Below are 7 crystals that contain nitrogen with their band gap and effective electron mass. The values come from TASK calculations run in GPAW. The crystal structures were relaxed beforehand with r2SCAN. The mean atomic mass is not a calculated result. It follows from the chemical formula.

<table>
<tr><th>crystal</th><th>mean atomic mass (u)</th><th>band gap (eV)</th><th>electron mass (mₑ)</th></tr>
<tr><td>LiCNO (R3m)</td><td>12.2</td><td>7.074</td><td>2.1</td></tr>
<tr><td>AlN (wurtzite)</td><td>20.5</td><td>5.873</td><td>0.3</td></tr>
<tr><td>Al6AsN5 (P31m)</td><td>25.6</td><td>4.421</td><td>0.3</td></tr>
<tr><td>Sc2AlInN4 (P4mm)</td><td>36.0</td><td>0.927</td><td>0.3</td></tr>
<tr><td>AgCNO (R3m)</td><td>37.5</td><td>3.505</td><td>0.7</td></tr>
<tr><td>GaN (wurtzite)</td><td>41.9</td><td>3.091</td><td>0.2</td></tr>
<tr><td>InN (wurtzite)</td><td>64.4</td><td>0.472</td><td>0.1</td></tr>
</table>

There is a broad trend in the table. A larger effective electron mass tends to go with a lower mean atomic mass, though not in every case. Compare AgCNO with AlN. With 0.7 mₑ against 0.3 mₑ, AgCNO has the larger effective electron mass. Its mean atomic mass, however, is higher, at 37.5 u against 20.5 u. The effective electron mass drops steadily along AlN 0.3 mₑ, GaN 0.2 mₑ, InN 0.1 mₑ, where one element moves down its group. The effective electron mass ranges from 0.1 mₑ for InN to 2.1 mₑ for LiCNO.